Below are calculated values of the density and volume per atom for 9 crystals that contain chromium. The method is LDA, and the program is VASP. The mean atomic mass follows directly from the formula. No calculation is needed for it.

```json
[
  {"crystal": "CrB2", "structure": "P6/mmm", "density (g/cm³)": 5.7, "volume per atom (Å³)": 7.2, "mean atomic mass (u)": 24.5},
  {"crystal": "CrO2", "structure": "fluorite", "density (g/cm³)": 5.7, "volume per atom (Å³)": 8.2, "mean atomic mass (u)": 28.0},
  {"crystal": "KCrF3", "structure": "cubic perovskite", "density (g/cm³)": 3.7, "volume per atom (Å³)": 13.2, "mean atomic mass (u)": 29.6},
  {"crystal": "CrB", "structure": "Cmcm", "density (g/cm³)": 6.6, "volume per atom (Å³)": 8.0, "mean atomic mass (u)": 31.4},
  {"crystal": "CrN", "structure": "zinc blende", "density (g/cm³)": 5.6, "volume per atom (Å³)": 9.7, "mean atomic mass (u)": 33.0},
  {"crystal": "Cr2AlC", "structure": "P6_3/mmc", "density (g/cm³)": 5.6, "volume per atom (Å³)": 10.5, "mean atomic mass (u)": 35.7},
  {"crystal": "CrBrO", "structure": "Pmmn", "density (g/cm³)": 5.4, "volume per atom (Å³)": 15.1, "mean atomic mass (u)": 49.3},
  {"crystal": "Cr3Co", "structure": "P6_3/mmc", "density (g/cm³)": 8.4, "volume per atom (Å³)": 10.6, "mean atomic mass (u)": 53.7},
  {"crystal": "CsLiCr2Te2S3", "structure": "P3m1", "density (g/cm³)": 5.3, "volume per atom (Å³)": 20.9, "mean atomic mass (u)": 66.1}
]
```

As a tendency, the volume per atom is larger in crystals whose mean atomic mass is higher. This does not hold for every pair. CrN does not fit the pattern when set beside KCrF3. Its mean atomic mass is higher (33.0 u against 29.6 u). Its volume per atom is smaller (9.7 Å³ against 13.2 Å³). Densities from LDA are usually slightly too high. This is because the volumes are slightly smaller than measured.